### Computed formation energy and Fermi velocity for crystals that contain magnesium

Below are 7 crystals that contain magnesium with their formation energy and Fermi velocity. The values come from calculations with LAK, run in VASP. The mean atomic mass is fixed by the formula. It is not an output of the calculations.

```
crystal     structure  formation energy (eV/atom)  mean Fermi velocity (×10⁵ m/s)  mean atomic mass (u)
MgAu2          I4/mmm                      -0.417                           11.50                139.41
Mg3Pd      Cu3Au type                      -0.325                           10.48                 44.83
MgB2           P6/mmm                      -0.145                            8.82                 15.31
SrMg2Pb        P4/mmm                      -0.051                            6.83                 85.86
BaMg2Pb        P4/mmm                      -0.046                            5.64                 98.28
LiMgH2         P4/mmm                      -0.018                            6.74                  8.32
MgAuN    half-Heusler                       0.407                            2.91                 78.43
```

- At 11.50 ×10⁵ m/s, the Fermi velocity of MgAu2 is the highest here. The Fermi velocity of MgAuN, 2.91 ×10⁵ m/s, is the lowest.
- In general, the higher the Fermi velocity, the lower the formation energy.
- This does not hold for LiMgH2 and BaMg2Pb. LiMgH2 has the higher Fermi velocity of the two, 6.74 ×10⁵ m/s against 5.64 ×10⁵ m/s. Its formation energy of -0.018 eV/atom is higher than the -0.046 eV/atom of BaMg2Pb.